## Minimum direct gap and elastic constant C12 across crystals that contain sulfur

Below are minimum direct gap and elastic constant C12 of 8 crystals that contain sulfur. None of the values is measured. They were computed in VASP 6.6.1 with PBEsol.

```
crystal            minimum direct gap (eV)  C12 (GPa)
Al2CS (P-4m2)                          1.3       26.1
Zn3BeS4 (P3m1)                         2.6       58.9
Na2Cd3S4 (P-43m)                       1.3       32.0
AlGaAg2S4 (I-42m)                      1.0       64.9
Mg2TeS (I-42d)                         2.4       40.8
Y2Se2S (P-6m2)                         1.6       78.0
Zn4SeS3 (P-43m)                        1.8       61.6
MgS3 (P-42_1m)                         1.8       59.3
```

The minimum direct gap spans from 1.0 eV for AlGaAg2S4 to 2.6 eV for Zn3BeS4. The minimum direct gap and the elastic constant C12 show no clear relation in this table.